The volume per atom and Young's modulus below are computed values. We got them with PBE in VASP, for 17 crystals of space group Fm-3m.

```
crystal	volume per atom (Å³)	Young's modulus (GPa)
Cs2NaInF6	18.6	43.1
Li3In	18.5	36.2
K2NaYF6	17.5	47.1
Ca2OsH6	10.5	100.4
Rb2NaYF6	18.2	47.5
Mg7Ta	21.1	74.9
Sr2MgMoO6	12.7	199.2
Rb2TeBr6	37.9	11.6
Cs2PtI6	45.3	9.5
Na6CdCl8	24.6	29.5
NaCd3	23.3	22.9
Sr2MgWO6	12.8	203.9
Cs2TeI6	49.0	9.4
Cs2NaYF6	19.4	41.5
AlFe3	11.8	169.5
Cs2KScH6	20.7	29.5
KLaTi2O6	12.2	261.5
```

For the Young's modulus, the two ends are KLaTi2O6 at 261.5 GPa and Cs2TeI6 at 9.4 GPa. Put the Young's modulus next to the volume per atom. Mostly, when one goes up, the other goes down.

The trend isn't perfect. Compare Mg7Ta with Li3In. Young's modulus: 74.9 GPa and 36.2 GPa. Volume per atom: 21.1 Å³ and 18.5 Å³. So Mg7Ta has the higher Young's modulus, but its volume per atom is larger. Now group them. Crystals that contain oxygen: 3 of them, mean Young's modulus 221.5 GPa. All the others: mean Young's modulus 48.0 GPa.

Measured volumes are usually slightly smaller than those from PBE. So the PBE densities are slightly too low. These results say nothing about whether the crystals can be made. Some of them have only been proposed on paper.